Using GPAW with HSE06@PBE, minimum direct gaps were calculated for 9 crystals of space group F-43m that contain sulfur. The table gives the results. Relaxation of the structures was done separately, with PBE, before the runs listed here. The mean atomic mass is not a calculated result. It follows directly from the formula.

| crystal | minimum direct gap (eV) | mean atomic mass (u) |
|---|---|---|
| PtTeS | 1.28 | 118.2 |
| HgSO4 | 3.73 | 49.4 |
| ReTeS | 1.18 | 115.3 |
| Al5AgS8 | 2.44 | 35.7 |
| ZnSO4 | 6.20 | 26.9 |
| WSBr | 1.78 | 98.6 |
| K2ZrZnS4 | 2.53 | 45.4 |
| MoSBr | 1.70 | 69.3 |
| CaSO4 | 6.64 | 22.7 |

In general, the minimum direct gap falls as the mean atomic mass rises, with a few departures. Not every pair fits. HgSO4 has 49.4 u for the mean atomic mass and Al5AgS8 has 35.7 u, but the minimum direct gap of HgSO4 (3.73 eV) is larger than that of Al5AgS8 (2.44 eV). Splitting the table, the 3 crystals that contain oxygen give a mean minimum direct gap of 5.52 eV, and the remaining ones 1.82 eV. The minimum direct gap ranges from 1.18 eV for ReTeS to 6.64 eV for CaSO4.